**Computed density of states near the Fermi level and work function of selected films that contain niobium**

The density of states near the Fermi level and work function of 8 films that contain niobium were calculated with PBE, using VASP 6.6.1, and are collected in the table.

```
crystal           crystal structure                     film  DOS within 0.2 eV of the Fermi level (states/eV per atom)  work function (eV)
HfTaNb2N4(11-20)               P3m1                    6.0 Å                                                      0.599               3.924
HfNbC2(11-20)                     –   8 Å, Nb at the surface                                                      0.285               3.605
TiTa2NbSi4(100)                   –   7 Å, Nb at the surface                                                      0.750               4.088
Ta4Nb3Mo11(100)                   –   8 Å, Ta at the surface                                                      0.964               3.749
La2ScNbTe2(100)                   –   9 Å, Nb at the surface                                                      1.164               3.061
Nb3W3Si8As4(010)                  –  12 Å, As at the surface                                                      0.392               4.709
Zr2NbN3(10-10)                P-3m1                    8.4 Å                                                      0.586               3.719
Nb4CS2N(11-20)                P-3m1                    5.0 Å                                                      0.544               3.764
```

- The lowest density of states near the Fermi level in the table is that of HfNbC2(11-20) (0.285 states/eV per atom), and the highest density of states near the Fermi level is that of La2ScNbTe2(100) (1.164 states/eV per atom).
- The density of states near the Fermi level shows no systematic dependence on the work function among these crystals.
- Although the work function of Ta4Nb3Mo11(100) (3.749 eV) is close to that of Zr2NbN3(10-10) (3.719 eV), the density of states near the Fermi level is 0.964 states/eV per atom for Ta4Nb3Mo11(100) and 0.586 states/eV per atom for Zr2NbN3(10-10).